## Computed volume per atom, maximum atomic spin moment and density of crystals of space group C2/m

Below are the volume per atom, maximum atomic spin moment and density of 11 crystals of space group C2/m. These were computed, not measured. We used PBE as run in VASP. The mean atomic mass was not a result of the calculations. It followed from the formula.

| crystal | volume per atom (Å³) | max. spin moment of an atom (μB) | mean atomic mass (u) | density (g/cm³) |
|---|---|---|---|---|
| LiNiO2 | 8.63 | 0.721 | 24.4 | 4.69 |
| Li2VMn3O8 | 10.08 | 3.052 | 25.5 | 4.21 |
| Na2RuO3 | 11.56 | 1.421 | 32.5 | 4.67 |
| MnZnO2 | 10.64 | 4.397 | 38.1 | 5.94 |
| HfNbV2O8 | 11.29 | 1.428 | 41.8 | 6.14 |
| GdGaO3 | 13.35 | 6.769 | 55.0 | 6.84 |
| MnFe2Co2 | 11.67 | 2.870 | 56.9 | 8.10 |
| PtMoPb2F12 | 15.60 | 1.670 | 58.3 | 6.21 |
| MnPt3O8 | 10.69 | 2.691 | 64.0 | 9.95 |
| FeCo2Pt3 | 13.68 | 3.030 | 126.5 | 15.35 |
| Fe3Ni2AgPt6 | 14.31 | 3.213 | 130.3 | 15.11 |

The volume per atom ranged from 8.63 Å³ for LiNiO2 to 15.60 Å³ for PtMoPb2F12. A higher mean atomic mass generally went with a larger volume per atom. This was a tendency, not a strict rule. MnPt3O8 went against this. Its mean atomic mass was higher than that of GdGaO3 (64.0 u against 55.0 u). Yet its volume per atom was smaller: 10.69 Å³ against 13.35 Å³. The mean volume per atom was 10.89 Å³ for the 7 crystals that contain oxygen. It was 13.81 Å³ for all other crystals.

These calculations did not show whether every crystal here can be made. Some exist only on paper.